Each row of the table belongs to one of 15 crystals that contain gallium and shows its Grüneisen parameter, volume per atom and band gap, as VASP calculates them with PBEsol.

```
crystal          structure  Grüneisen parameter at 300 K  volume per atom (Å³)  band gap (eV)
GaInCu2Se4             I-4                         0.852                  22.8           0.00
LiGa2Pt            Heusler                         2.004                  14.1           0.00
TaGaCu2            Heusler                         2.250                  13.7           0.00
GaIn2SbAs2           I-4m2                         0.655                  28.3           0.00
Ga4SbAs3             I-42m                         0.705                  24.1           0.17
Ca3Ga3GeSn2H3           R3                         1.321                  18.7           0.34
Al2GaSb2As           I-4m2                         0.582                  26.8           0.36
LiGa2CuTe4             I-4                         0.749                  27.9           0.86
LiGa2AgTe4             I-4                         0.690                  29.5           1.03
Ga2AsP               I-42d                         0.681                  21.3           1.11
GaAl3As4             P-4m2                         0.588                  22.9           1.33
AlGa2P3              I-4m2                         0.624                  20.2           1.48
Li2GaInTe4             I-4                         0.593                  30.9           1.60
GaN            zinc blende                         0.846                  11.4           1.73
GaB3N4               P-43m                         0.981                   7.1           3.60
```

The volume per atom and the Grüneisen parameter tend to move in opposite directions: a larger volume per atom usually comes with a smaller Grüneisen parameter. LiGa2CuTe4 runs against this tendency: its volume per atom is larger than that of AlGa2P3 (27.9 Å³ against 20.2 Å³), yet its Grüneisen parameter is larger (0.749 against 0.624). LiGa2AgTe4 and GaAl3As4 also break the tendency: LiGa2AgTe4 has the larger volume per atom, 29.5 Å³ against 22.9 Å³, but its Grüneisen parameter of 0.690 is larger than the 0.588 of GaAl3As4. The Grüneisen parameter ranges from 0.582 for Al2GaSb2As to 2.250 for TaGaCu2.

The results do not tell us whether each of these crystals can be made. Some are known only on paper.